### Comparison of density of states at the Fermi level and bulk modulus across crystals of space group P4/mmm

Listed below are the density of states at the Fermi level and bulk modulus of 7 crystals of space group P4/mmm. None of the values is taken from experiment: each was calculated with LDA, with VASP 6.6.1 used for the runs.

```
crystal  DOS at the Fermi level (states/eV per atom)  bulk modulus (GPa)
TiMoN2                                         0.542               350.8
HfTiN2                                         0.385               308.3
ZrTiN2                                         0.402               291.5
ScTiN2                                         0.278               269.9
TiInN2                                         0.421               233.2
Al2CoRu                                        0.573               215.3
Ga2NiRu                                        0.351               213.4
```

If the crystals are sorted by bulk modulus, the values of density of states at the Fermi level show no recognisable trend. At one end of the range lies TiMoN2, whose bulk modulus of 350.8 GPa is the highest in the table. At the other end lies Ga2NiRu, with 213.4 GPa.